### Calculated effective electron mass and mean nearest-neighbour distance for crystals that contain magnesium

The effective electron mass and mean nearest-neighbour distance given below were computed for 8 crystals that contain magnesium at the PBE level, with CP2K 2026.2 used for all runs.

```
crystal        structure  electron mass (mₑ)  mean nearest-neighbour distance (Å)
CaMg2Bi2           P-3m1               0.029                                3.049
MgCd2Se2S          P-3m1               0.216                                2.781
MgGa2O4           spinel               0.268                                2.015
Mg4ZnCdO6          P-3m1               0.309                                2.174
SrMgS2              R-3m               0.431                                2.771
MgPb2F6            P-3m1               0.743                                2.324
Mg2ZrSiO6             R3               0.806                                1.897
Mg3WPb3Sb2O14       P321               1.011                                1.990
```

The smallest effective electron mass is obtained for CaMg2Bi2 (0.029 mₑ) and the largest effective electron mass for Mg3WPb3Sb2O14 (1.011 mₑ). Where a crystal has a larger mean nearest-neighbour distance than another, its effective electron mass is in most cases smaller. Exceptions exist, such as SrMgS2 compared with MgGa2O4. The mean nearest-neighbour distance of SrMgS2 (2.771 Å) is larger than that of MgGa2O4 (2.015 Å), but its effective electron mass (0.431 mₑ) is larger than 0.268 mₑ. The effective electron mass of MgGa2O4 (0.268 mₑ) and that of Mg3WPb3Sb2O14 (1.011 mₑ) differ clearly, even though their mean nearest-neighbour distance is almost the same (2.015 Å and 1.990 Å).